### A table of shear modulus, bulk modulus and effective electron mass for crystals that contain oxygen

The table lists the shear modulus, bulk modulus and effective electron mass of 7 crystals that contain oxygen, calculated with PBEsol in VASP.

```
crystal    structure  shear modulus (GPa)  bulk modulus (GPa)  electron mass (mₑ)
Lu2Si2O7       Fd-3m               146.27              244.40                 1.1
SiGeSn2O8       Immm               113.75              224.94                 0.2
HfZn4SnO8      F-43m                48.20              169.89                 0.2
Mg3CdO4        Pm-3m                90.04              154.58                 0.3
MgBeO2          P3m1                53.63              151.20                 0.4
LiBiO3          R-3c                64.24              115.85                 0.5
CaCdSi2O6       C2/c                39.52               98.58                 0.4
```

Among these crystals, the shear modulus is highest for Lu2Si2O7 (146.27 GPa) and lowest for CaCdSi2O6 (39.52 GPa). The shear modulus and the bulk modulus tend to rise together: a higher shear modulus usually goes with a higher bulk modulus. Compared with HfZn4SnO8, LiBiO3 has a higher shear modulus (64.24 GPa against 48.20 GPa) but a lower bulk modulus (115.85 GPa against 169.89 GPa), which runs against the trend. Grouping the crystals shows that the 3 which contain silicon reach a mean shear modulus of 99.85 GPa, against 64.03 GPa for the others.